The minimum optical phonon frequency and density in this table rest on calculations with PBEsol in the unnamed code and cover 12 crystals of space group I4/mmm.

| crystal | min. optical phonon at Γ (cm⁻¹) | density (g/cm³) |
|---|---|---|
| Ti2NbCN2 | 209 | 6.37 |
| Ti2NbN3 | 167 | 6.55 |
| CuPd3 | 129 | 11.48 |
| HfTa3C4 | 118 | 14.25 |
| RbS2 | 111 | 2.85 |
| ZrPd7As2 | 74 | 10.15 |
| AgPdSn | 68 | 10.13 |
| Ba2Fe2Se2Cl2O | 58 | 5.49 |
| Ba2HfS4 | 37 | 5.18 |
| K2Na3I5 | 21 | 3.49 |
| BaPd2As2 | -26 | 8.07 |
| Ni4CuSn2Sb | -108 | 8.46 |

The density and the minimum optical phonon frequency show no clear relation in this table. Of all entries, Ti2NbCN2 has the highest minimum optical phonon frequency (209 cm⁻¹) and Ni4CuSn2Sb the lowest minimum optical phonon frequency (-108 cm⁻¹).

Negative entries in this table stand for imaginary phonon frequencies. Where one appears, the structure is not stable in the form given.